This table collects calculated values of band gaps for 9 crystals that contain germanium. The calculations used TASK as implemented in GPAW 26.7.0. The calculations start from structures relaxed with another method, r2SCAN. Unlike the other columns, the mean atomic mass requires no calculation beyond the formula.

| crystal | band gap (eV) | mean atomic mass (u) |
|---|---|---|
| Ge2Sb2Te5 (Cm) | 0.0 | 114.1 |
| Ge2Sb2Te4Se (Cm) | 0.4 | 108.7 |
| Ge2Sb2Se5 (Cm) | 0.3 | 87.1 |
| Fe2Ge3 (P-4c2) | 0.4 | 65.9 |
| Ge2Sb2S5 (Cm) | 0.4 | 61.0 |
| Ba2SiGeN4 (I-4) | 3.5 | 53.9 |
| SiGe3C4 (P-43m) | 2.4 | 36.8 |
| Ge3C5 (Cm) | 1.2 | 34.7 |
| SiGeO4 (Cmmm) | 4.9 | 27.5 |

Where the mean atomic mass is higher, the band gap is usually smaller. Compare Ba2SiGeN4 with Ge3C5. The mean atomic mass is 53.9 u for Ba2SiGeN4 and 34.7 u for Ge3C5. The band gap, however, is 3.5 eV for Ba2SiGeN4 and 1.2 eV for Ge3C5, so it is larger for Ba2SiGeN4. The series Ge2Sb2S5 0.4 eV, Ge2Sb2Se5 0.3 eV, Ge2Sb2Te5 0.0 eV replaces one element by its heavier homologues. Each replacement lowers the band gap. For the 3 crystals that contain silicon, the mean band gap is 3.6 eV. It is 0.5 eV for all other crystals.